Films that contain molybdenum: work function and density of states near the Fermi level

The table lists the work function and density of states near the Fermi level of 17 films that contain molybdenum. All values were calculated with PBE in VASP. The atomic positions and cells were relaxed with PBEsol before this step.

```json
[
  {"crystal": "W2MoSi5As(100)", "crystal structure": "–", "film": "12 Å, As at the surface", "work function (eV)": 4.468, "DOS within 0.2 eV of the Fermi level (states/eV per atom)": 0.422},
  {"crystal": "AlMoB(001)", "crystal structure": "Cmcm", "film": "9.3 Å", "work function (eV)": 4.334, "DOS within 0.2 eV of the Fermi level (states/eV per atom)": 0.437},
  {"crystal": "Fe2MoB4(001)", "crystal structure": "–", "film": "12 Å, Fe at the surface", "work function (eV)": 4.561, "DOS within 0.2 eV of the Fermi level (states/eV per atom)": 0.486},
  {"crystal": "MoSi2C3(010)", "crystal structure": "Imm2", "film": "14.4 Å", "work function (eV)": 5.145, "DOS within 0.2 eV of the Fermi level (states/eV per atom)": 0.383},
  {"crystal": "MoP4(010)", "crystal structure": "C2/c", "film": "11.1 Å", "work function (eV)": 3.851, "DOS within 0.2 eV of the Fermi level (states/eV per atom)": 0.500},
  {"crystal": "NiMo3(111)", "crystal structure": "Cu3Au type", "film": "8.8 Å", "work function (eV)": 4.766, "DOS within 0.2 eV of the Fermi level (states/eV per atom)": 1.244},
  {"crystal": "TaMo(100)", "crystal structure": "Cmmm", "film": "6.4 Å", "work function (eV)": 3.917, "DOS within 0.2 eV of the Fermi level (states/eV per atom)": 1.748},
  {"crystal": "Co3Mo(111)", "crystal structure": "Cu3Au type", "film": "6.1 Å", "work function (eV)": 5.019, "DOS within 0.2 eV of the Fermi level (states/eV per atom)": 1.270},
  {"crystal": "W6Mo(110)", "crystal structure": "C2/m", "film": "13.0 Å", "work function (eV)": 4.542, "DOS within 0.2 eV of the Fermi level (states/eV per atom)": 0.667},
  {"crystal": "MoC(110)", "crystal structure": "zinc blende", "film": "8.2 Å", "work function (eV)": 4.878, "DOS within 0.2 eV of the Fermi level (states/eV per atom)": 0.607},
  {"crystal": "WMoGe4(110)", "crystal structure": "Cmme", "film": "8.1 Å", "work function (eV)": 4.615, "DOS within 0.2 eV of the Fermi level (states/eV per atom)": 0.515},
  {"crystal": "W2Mo5(001)", "crystal structure": "C2/m", "film": "5.2 Å", "work function (eV)": 3.879, "DOS within 0.2 eV of the Fermi level (states/eV per atom)": 1.144},
  {"crystal": "MoP2(100)", "crystal structure": "C2/m", "film": "11.1 Å", "work function (eV)": 4.580, "DOS within 0.2 eV of the Fermi level (states/eV per atom)": 0.378},
  {"crystal": "W2MoSi6(100)", "crystal structure": "C2/m", "film": "5.9 Å", "work function (eV)": 4.916, "DOS within 0.2 eV of the Fermi level (states/eV per atom)": 0.466},
  {"crystal": "WMoC(001)", "crystal structure": "P2_12_12", "film": "18.1 Å", "work function (eV)": 4.343, "DOS within 0.2 eV of the Fermi level (states/eV per atom)": 0.583},
  {"crystal": "Mo3Sn(0001)", "crystal structure": "P6_3/mmc", "film": "9.3 Å", "work function (eV)": 4.531, "DOS within 0.2 eV of the Fermi level (states/eV per atom)": 0.469},
  {"crystal": "Ni2Mo(001)", "crystal structure": "Immm", "film": "3.8 Å", "work function (eV)": 5.120, "DOS within 0.2 eV of the Fermi level (states/eV per atom)": 2.162}
]
```

The density of states near the Fermi level does not predict the work function here. No clear tendency is visible.